For 17 crystals that contain sodium, the density of states near the Fermi level, mean nearest-neighbour distance, Fermi velocity and density were calculated with PBEsol using the unnamed plane-wave code, and the table gives the results.

| crystal | structure | DOS within 0.2 eV of the Fermi level (states/eV per atom) | mean nearest-neighbour distance (Å) | mean Fermi velocity (×10⁵ m/s) | density (g/cm³) |
|---|---|---|---|---|---|
| NaNiO2 | R-3m | 0.549 | 2.057 | 1.37 | 4.859 |
| NaCoTeO | R3m | 0.694 | 2.272 | 2.32 | 5.990 |
| NaTiSe2 | R-3m | 0.571 | 2.670 | 2.87 | 4.686 |
| NaSb | zinc blende | 1.846 | 2.975 | 3.19 | 2.965 |
| NaTiS2 | R-3m | 0.594 | 2.539 | 3.24 | 3.204 |
| NaTiO2 | R-3m | 0.473 | 2.124 | 3.28 | 4.130 |
| NaTiO2 | R3m | 0.451 | 2.121 | 3.43 | 4.077 |
| NaMoSO | R3m | 0.397 | 2.266 | 4.48 | 5.185 |
| NaSb | rock salt | 1.060 | 3.077 | 5.24 | 4.127 |
| NaSr | CsCl type | 0.777 | 3.858 | 6.04 | 2.078 |
| NaMoO2 | R-3m | 0.264 | 2.160 | 6.34 | 6.152 |
| Na3Sn | I4/mmm | 0.338 | 3.382 | 6.93 | 2.844 |
| NaWO2 | R-3m | 0.213 | 2.174 | 7.11 | 9.685 |
| NaAu | Fd-3m | 0.311 | 2.929 | 7.49 | 9.440 |
| Na2F | CdI2 type | 0.160 | 2.371 | 8.18 | 1.843 |
| NaCu2 | P6/mmm | 0.274 | 2.568 | 10.04 | 4.771 |
| NaAu2 | P6/mmm | 0.247 | 2.777 | 12.70 | 12.417 |

Crystals with a higher density of states near the Fermi level mostly have a lower Fermi velocity. The tendency fails for NaSb (rock salt) and NaNiO2. Although NaSb (rock salt) has the higher density of states near the Fermi level, 1.060 states/eV per atom against 0.549 states/eV per atom, its Fermi velocity of 5.24 ×10⁵ m/s is higher than the 1.37 ×10⁵ m/s of NaNiO2.

Replacing one element by the next heavier one in its group does not shift the density of states near the Fermi level steadily: NaTiO2 (R-3m) 0.473 states/eV per atom, NaTiS2 0.594 states/eV per atom, NaTiSe2 0.571 states/eV per atom. At 1.846 states/eV per atom, the density of states near the Fermi level of NaSb (zinc blende) is the highest in the set, and at 0.160 states/eV per atom, that of Na2F is the lowest.